A data brief on silicon-doped crystals: maximum atomic spin moment, substitution energy and maximum gap near the Fermi level

The table below gives the maximum atomic spin moment, substitution energy and maximum gap near the Fermi level of 7 silicon-doped crystals, calculated with r2SCAN in GPAW.

| crystal | crystal structure | defect | max. spin moment of an atom (μB) | substitution energy (eV) | max. gap near the Fermi level (eV) |
|---|---|---|---|---|---|
| LiZnPS4 | I-4 | Si-doped, cell of 35 atoms | 0.081 | 0.0 | 3.095 |
| AlBN2 | P3m1 | Si-doped, cell of 36 atoms | 0.126 | 1.2 | 2.652 |
| Na3P | P6_3/mmc | Si-doped, cell of 24 atoms | 0.174 | 2.6 | 0.477 |
| SrN6 | Fddd | Si-doped, cell of 42 atoms | 0.176 | 2.9 | 1.206 |
| Y2PF3 | Cmmm | Si-doped, cell of 24 atoms | 0.217 | 2.6 | 0.992 |
| BN | – | Si-doped, sheet, cell of 32 atoms | 0.258 | 3.1 | 2.353 |
| AlF3 | R-3c | Si-doped, cell of 32 atoms | 0.444 | 6.7 | 6.287 |

On the whole, the substitution energy and the maximum atomic spin moment rise together: a higher substitution energy mostly goes with a larger maximum atomic spin moment. For Si-doped SrN6 and Si-doped Y2PF3, the relation is reversed. The substitution energy of Si-doped SrN6 is higher (2.9 eV against 2.6 eV), but its maximum atomic spin moment is smaller (0.176 μB against 0.217 μB).